**Calculated refractive indices for crystals of four elements**

Here are 10 crystals of four elements with their refractive indices. These values come from PBE calculations run in VASP 6.6.1. Before these calculations, the structures had been relaxed with a different method, PBEsol. Unlike the other columns, the mean atomic mass is simply worked out from the formula.

```
crystal    structure  mean atomic mass (u)  long-wavelength refractive index
BaTaSbO6        P312                 59.56                             1.946
CsRbSnCl6      F-43m                 61.09                             1.704
ZnCdSn2O6         R3                 51.12                             2.177
AlGa2InO6         R3                 37.72                             2.043
SiGe2SnO8         P1                 35.00                             1.692
LiCuBrCl        P3m1                 46.46                             1.950
SiGe4SnN8        R3m                 39.24                             2.573
ScZnAlO4         R3m                 28.76                             2.039
KNaPdH4        I-4m2                 24.65                             1.773
Li2HgGeO4     C222_1                 43.89                             1.982
```

Of all the entries, SiGe2SnO8 has the lowest refractive index (1.692), while SiGe4SnN8 has the highest (2.573). There is no clear trend linking mean atomic mass and refractive index among the entries here.

These numbers do not show which of the crystals can be made. Some of them have so far only been described on paper.